Log entry, films with (11-20) faces: surface energy and mean nearest-neighbour distance

Below are calculated surface energy and mean nearest-neighbour distance for 10 films with (11-20) faces. The method throughout is PET-OMAD-S, and the code is UPET.

```
crystal            crystal structure    film  surface energy (J/m²)  mean nearest-neighbour distance (Å)
BaAgBi(11-20)               P6_3/mmc   9.8 Å                  0.629                                2.995
BiSb(11-20)                      R3m  13.3 Å                  0.413                                2.974
GeBiTe2(11-20)                  R-3m   4.1 Å                  0.311                                2.777
LuScPt2Bi2(11-20)                R3m   7.0 Å                  1.101                                2.735
TaPbS2(11-20)               P6_3/mmc   6.8 Å                  1.081                                2.500
Si5Pb(11-20)                    P3m1   8.0 Å                  1.014                                2.383
Mg2Zn2SeS3(11-20)               P3m1   9.8 Å                  0.488                                2.343
Zn3Se2S(11-20)                  P3m1   4.0 Å                  0.345                                2.306
Si3C(11-20)                     P3m1   5.1 Å                  1.008                                1.973
TiAlBi2O6(11-20)                 R-3  11.1 Å                  0.404                                1.938
```

- Knowing the mean nearest-neighbour distance of a crystal here does not tell you much about its surface energy.
- For Si3C(11-20) the mean nearest-neighbour distance is 1.973 Å and the surface energy is 1.008 J/m². For TiAlBi2O6(11-20) the mean nearest-neighbour distance is almost the same, 1.938 Å, but the surface energy is 0.404 J/m².
- The mean nearest-neighbour distance ranges from 1.938 Å for TiAlBi2O6(11-20) up to 2.995 Å for BaAgBi(11-20).